### Mean nearest-neighbour distance, minimum optical phonon frequency and Young's modulus across crystals that contain magnesium

Below are the mean nearest-neighbour distance, minimum optical phonon frequency and Young's modulus of 10 crystals that contain magnesium, each calculated with PBE using the unnamed code.

```
crystal       structure  mean nearest-neighbour distance (Å)  min. optical phonon at Γ (cm⁻¹)  Young's modulus (GPa)
Mg2SiSnO6            R3                                1.897                              188                  222.9
MgGeO3              R-3                                1.921                              188                  232.9
MgNi3O4           Pm-3n                                1.941                             -196                  192.9
Mg2HfSnO6            R3                                2.054                              163                  223.5
Li2MgSiS4        Pmn2_1                                2.247                               83                   47.5
Mg3ZnHg2Se6        P3m1                                2.593                               18                   41.7
Mg4TeSe3            R3m                                2.618                               34                   40.3
MgZn2HgTe4        P-4m2                                2.730                               27                   43.4
BaMgCd4Sb4         P2/m                                2.980                              -39                   32.4
Mg3In        Cu3Au type                                3.185                              122                   48.0
```

For mean nearest-neighbour distance, the range runs from 1.897 Å for Mg2SiSnO6 up to 3.185 Å for Mg3In. On the whole, a higher Young's modulus mostly comes with a smaller mean nearest-neighbour distance here.

I note an exception in Mg3In and Mg3ZnHg2Se6. The Young's modulus is 48.0 GPa for Mg3In and 41.7 GPa for Mg3ZnHg2Se6, and the mean nearest-neighbour distance is 3.185 Å and 2.593 Å, so the mean nearest-neighbour distance of Mg3In is larger. Li2MgSiS4 and Mg3In share almost the same Young's modulus, at 47.5 GPa and 48.0 GPa, but their mean nearest-neighbour distance differs, 2.247 Å for Li2MgSiS4 and 3.185 Å for Mg3In.

I report imaginary phonon frequencies with a minus sign. A structure that has one is not stable in the form shown. These calculations do not show whether every one of these crystals can be made, and some exist only on paper.